# Crystals of two elements: computed density and volume per atom

Listed here are the density and volume per atom of 14 crystals of two elements. All values were obtained from revPBE calculations run in GPAW 26.7.0.

| crystal | structure | density (g/cm³) | volume per atom (Å³) |
|---|---|---|---|
| NiCu2 | fluorite | 7.233 | 14.217 |
| CdTe | wurtzite | 5.369 | 37.117 |
| AlPd | CsCl type | 7.479 | 14.809 |
| CuIr | R-3m | 15.544 | 13.661 |
| AlRu | WC type | 7.424 | 14.321 |
| PbTe | rock salt | 7.683 | 36.179 |
| AgW | CsCl type | 14.387 | 16.834 |
| GeO2 | P6_222 | 3.336 | 17.359 |
| ScBi | rock salt | 7.537 | 27.974 |
| Ga2O3 | R-3c | 5.974 | 10.419 |
| Si7C | P-43m | 2.431 | 17.811 |
| VH | rock salt | 5.513 | 7.824 |
| LiPt5 | P6/mmm | 14.977 | 18.152 |
| SnO2 | I4_1/amd | 5.828 | 14.313 |

No consistent tendency linking volume per atom to density can be made out from these data. In g/cm³, the density is 1.6605 times the mean atomic mass in u divided by the volume per atom in Å³.